# Surface energy, ionisation energy, band gap and electron affinity of films with (010) faces

Here we consider 18 films with (010) faces and report their surface energy, ionisation energy, band gap and electron affinity, which were calculated at the PBEsol level with VASP.

```
crystal	crystal structure	film	surface energy (J/m²)	ionisation energy (eV)	band gap (eV)	electron affinity (eV)
In2CuAuO4(010)	C2/m	8.3 Å	0.96	4.63	0.18	4.451
AlGa2Sb2As(010)	Imm2	8.5 Å	0.60	4.69	0.61	4.081
GaInAs2(010)	Cm	10.4 Å	0.58	4.89	0.74	4.155
GaInN2(010)	Cm	10.1 Å	1.57	5.54	0.84	4.703
Al2GaInP4(010)	Cm	9.8 Å	0.86	5.49	0.96	4.538
Na3BiO4(010)	P2/c	13.4 Å	0.61	4.74	1.02	3.714
GeSe2(010)	Fdd2	9.8 Å	0.25	5.72	1.05	4.666
ScInN2(010)	Cm	8.9 Å	1.53	4.55	1.27	3.284
MgZn2Te2Se(010)	Imm2	6.4 Å	0.42	5.19	1.42	3.769
Ga2In2Te5S(010)	Cm	4.2 Å	0.19	5.59	1.45	4.141
NaNO2(010)	Imm2	13.5 Å	0.35	6.26	1.89	4.363
LiInSe2(010)	Pna2_1	4.2 Å	0.38	6.19	2.28	3.908
HfTiO4(010)	P2_12_12	7.6 Å	1.41	6.52	2.61	3.911
TiSiO4(010)	Pmc2_1	15.3 Å	1.35	6.53	3.12	3.409
ZrO2(010)	Pca2_1	10.1 Å	1.78	7.09	3.33	3.760
ZrTiO4(010)	P2_1/m	7.7 Å	0.51	7.42	3.78	3.643
LaTaO4(010)	C2/c	11.4 Å	1.18	6.89	3.88	3.002
BaZnF4(010)	Cmc2_1	21.8 Å	0.30	7.23	4.57	2.666
```

At one end of the range stands BaZnF4(010), with a band gap of 4.57 eV, and at the other In2CuAuO4(010), with 0.18 eV. In most cases, a crystal with a larger band gap than another also has a higher ionisation energy. Not every pair follows this pattern. Although ScInN2(010) has a larger band gap than GaInAs2(010), 1.27 eV versus 0.74 eV, its ionisation energy of 4.55 eV is lower than that of GaInAs2(010), which is 4.89 eV. The 3 crystals that contain titanium have a mean band gap of 3.17 eV, compared with 1.70 eV for the rest.